**Defect formation energy and maximum shift of a host atom of boron interstitials in crystals that contain boron**

Here we have 18 boron interstitials in crystals that contain boron, and for each one the defect formation energy and maximum shift of a host atom were calculated with MACE-MPA-0, using MACE 0.3.16.

```
crystal       crystal structure                            defect  defect formation energy (eV)  max. shift of a host atom (Å)
HfB2                     P6/mmm  B interstitial, cell of 25 atoms                           6.9                           0.69
AlPd6BBi                    P-6  B interstitial, cell of 28 atoms                           0.3                           0.83
FeB                        Pnma  B interstitial, cell of 33 atoms                           3.3                           0.31
Al2GaBP3N                  Amm2  B interstitial, cell of 33 atoms                           0.9                           0.79
Na3BN2                   P2_1/c  B interstitial, cell of 25 atoms                           1.9                           1.04
Mg3BN3                   P4/mmm  B interstitial, cell of 57 atoms                           0.9                           0.73
RuB2                       Pmmn  B interstitial, cell of 25 atoms                           2.1                           0.05
MgScB4                     Pmmm  B interstitial, cell of 25 atoms                           3.4                           0.72
K3Ta2NbB2O12               Amm2  B interstitial, cell of 41 atoms                           3.0                           0.84
BPO4                        I-4  B interstitial, cell of 31 atoms                           3.7                           1.52
Ti2ReB2                  P4/mbm  B interstitial, cell of 31 atoms                           1.9                           0.31
Ni2B                     I4/mcm  B interstitial, cell of 25 atoms                           3.0                           0.40
Ga2BAs3                    P3m1  B interstitial, cell of 25 atoms                           1.0                           0.74
YB6                       Pm-3m  B interstitial, cell of 29 atoms                           3.5                           0.57
NbB2                     P6/mmm  B interstitial, cell of 25 atoms                           6.4                           0.74
LaB6                      Pm-3m  B interstitial, cell of 29 atoms                           3.5                           0.75
GaIn2B3P3N3                P31m  B interstitial, cell of 37 atoms                           1.3                           0.72
Ta2VB6                     R-3m  B interstitial, cell of 37 atoms                           4.9                           0.74
```

In this table the defect formation energy and the maximum shift of a host atom don't show any clear relation to each other. The B interstitial in BPO4 comes out with the largest maximum shift of a host atom in the table, 1.52 Å, while the B interstitial in RuB2 has the smallest, 0.05 Å.